## Point defects in crystals that contain selenium: maximum shift of a host atom and outward shift of the neighbours

Stillinger-Weber calculations in LAMMPS give the maximum shift of a host atom and outward shift of the neighbours of the 14 point defects in crystals that contain selenium listed here.

```
crystal      crystal structure                                                                defect  max. shift of a host atom (Å)  mean outward shift of neighbours (Å)
Zn4TeSe3                 P-43m                                   Te-on-Se antisite, cell of 32 atoms                          0.134                                 0.133
Zn2SeS                    P3m1                                    Se-on-S antisite, cell of 36 atoms                          0.074                                 0.070
Zn3Te2Se                Cmc2_1                                   Te-on-Se antisite, cell of 24 atoms                          0.128                                 0.121
WTeSe                        –                            Se-on-Te antisite, sheet, cell of 36 atoms                          0.054                                -0.025
Zn2Cd2SeS3                P3m1                     Cd-on-Zn antisite (next to 4 S), cell of 32 atoms                          0.152                                 0.119
ZnCd3Se2S2                P3m1            Zn-on-Cd antisite (next to 1 S and 3 Se), cell of 32 atoms                          0.105                                -0.102
Cd3Hg2Se2S3                R3m                    Hg-on-Se antisite (next to 4 Hg), cell of 40 atoms                          0.481                                 0.315
Cd3Hg3Se4S2               P3m1                            Hg vacancy (site 2 of 3), cell of 35 atoms                          0.601                                -0.549
ZnCd2TeSe2                P3m1                                   Zn-on-Te antisite, cell of 24 atoms                          0.056                                -0.055
Hg2SeS                    P3m1  Se vacancy, −3% biaxial strain in the (0001) plane, cell of 35 atoms                          0.088                                -0.055
ZnCdTeSe                   R3m                                   Zn-on-Te antisite, cell of 28 atoms                          0.065                                -0.059
Zn4Te3Se                  Amm2                                   Te-on-Se antisite, cell of 32 atoms                          0.133                                 0.130
Cd4Se3S                  P-43m                                    S-on-Se antisite, cell of 32 atoms                          0.060                                -0.060
Cd4TeSeS2                  R3m                                          Te vacancy, cell of 31 atoms                          0.184                                -0.123
```

The outward shift of the neighbours is largest for the Hg-on-Se antisite in Cd3Hg2Se2S3 and smallest for the Hg vacancy in Cd3Hg3Se4S2, at 0.315 Å and -0.549 Å. Across this table, maximum shift of a host atom and outward shift of the neighbours are not clearly related.